We list 13 elemental crystals in the table below. Each row shows the Fermi velocity and density of states near the Fermi level of one crystal. These values were computed with LDA in Elk. Before these calculations, the structures were relaxed with another method. That method was PBE.

| crystal | mean Fermi velocity (×10⁵ m/s) | DOS within 0.2 eV of the Fermi level (states/eV per atom) |
|---|---|---|
| Al (hcp) | 15.3 | 0.4 |
| Al (bcc) | 16.6 | 0.4 |
| Sn (I4_1/amd) | 12.3 | 0.5 |
| Te (Pmc2_1) | 11.1 | 0.6 |
| K (hcp) | 7.7 | 0.8 |
| K (fcc) | 8.0 | 0.8 |
| Re (hcp) | 5.5 | 0.9 |
| Ti (hcp) | 2.4 | 1.1 |
| Ta (fcc) | 5.5 | 1.3 |
| Nb (fcc) | 4.9 | 1.6 |
| Cr (hcp) | 3.2 | 1.6 |
| La (I4/mmm) | 3.6 | 2.2 |
| Pd (fcc) | 2.8 | 2.2 |

Where the density of states near the Fermi level is higher, the Fermi velocity is usually lower. Compare La with Ti. The density of states near the Fermi level is higher for La (2.2 states/eV per atom against 1.1 states/eV per atom). The Fermi velocity is higher for La (3.6 ×10⁵ m/s against 2.4 ×10⁵ m/s). This runs against the tendency.